## Mean nearest-neighbour distance and formation energy of crystals of space group I4_1/amd

All values of mean nearest-neighbour distance and formation energy in this table come from MACE-MPA-0+D3(BJ) calculations performed with MACE on 16 crystals of space group I4_1/amd.

| crystal | mean nearest-neighbour distance (Å) | formation energy (eV/atom) |
|---|---|---|
| HfO2 | 2.063 | −3.7571 |
| GeO2 | 1.884 | −1.8130 |
| HfSnO4 | 1.978 | −2.5672 |
| NaScO2 | 2.122 | −3.0282 |
| YAsO4 | 1.815 | −2.5987 |
| SnSiO4 | 1.715 | −2.3327 |
| H2O | 0.989 | −1.2009 |
| LiAlO2 | 1.897 | −2.9367 |
| LuPO4 | 1.666 | −3.3131 |
| ZrSiO4 | 1.722 | −3.3428 |
| ScAlN2 | 2.028 | −1.6530 |
| LiYO2 | 2.246 | −3.1243 |
| YPO4 | 1.679 | −3.2744 |
| ScAgO2 | 2.135 | −2.2478 |
| CaCu2O2 | 1.939 | −1.5155 |
| KScO2 | 2.132 | −2.6737 |

Comparing the mean nearest-neighbour distance with the formation energy across the table reveals no systematic trend. The smallest mean nearest-neighbour distance is found for H2O (0.989 Å), the largest mean nearest-neighbour distance for LiYO2 (2.246 Å). Close agreement in mean nearest-neighbour distance between GeO2 (1.884 Å) and LiAlO2 (1.897 Å) is not matched by their formation energy, which is −1.8130 eV/atom and −2.9367 eV/atom.